# Density, formation energy and mean nearest-neighbour distance of crystals that contain titanium

The following table gives density, formation energy and mean nearest-neighbour distance for 14 crystals that contain titanium, as calculated by SIESTA at the vdW-DF-cx level.

```
crystal      structure  density (g/cm³)  formation energy (eV/atom)  mean nearest-neighbour distance (Å)
TiPN3             Amm2              3.1                     -1.0508                               1.7164
TiO2            P2_1/c              4.6                     -3.3240                               1.9218
TiO2          fluorite              4.8                     -3.1104                               2.0785
TiZnCl2O2         Pmm2              3.6                     -2.1627                               2.0964
TiNiP2S6            C2              3.2                     -0.6246                               2.1334
ZrTi2N3          P-3m1              6.2                     -2.2048                               2.1526
TiNbN2            Pmm2              6.9                     -1.6913                               2.1729
Zr3Hf2Ti3N8       P2/m              8.4                     -2.1625                               2.1798
Hf4TiSnS12         P-1              5.5                     -1.6118                               2.5060
ZrTiV4Si12          P2              4.6                     -0.5297                               2.5091
ZrTiSi2         Pmn2_1              5.0                     -0.8943                               2.5400
HfTi2MoSi4        Pmm2              6.5                     -0.4344                               2.6309
TiAl3           I4/mmm              3.4                     -0.4027                               2.7166
ZrTiTa12           R-3             15.3                      0.0438                               2.8272
```

In most cases, the higher the formation energy, the larger the mean nearest-neighbour distance. One exception: formation energy is -1.0508 eV/atom for TiPN3 and -2.2048 eV/atom for ZrTi2N3, while mean nearest-neighbour distance is 1.7164 Å for TiPN3 and 2.1526 Å for ZrTi2N3, so the mean nearest-neighbour distance of TiPN3 is smaller despite its higher formation energy.

Another case: TiNiP2S6 has a higher formation energy than Zr3Hf2Ti3N8 (-0.6246 eV/atom vs. -2.1625 eV/atom), while the mean nearest-neighbour distance of TiNiP2S6 (2.1334 Å) is smaller than that of Zr3Hf2Ti3N8 (2.1798 Å). Crystals that contain oxygen (3 entries) have a mean formation energy of -2.8657 eV/atom, the others one of -1.0512 eV/atom.

Not all of these crystals are necessarily makeable. The calculations do not address this, and some crystals exist only on paper.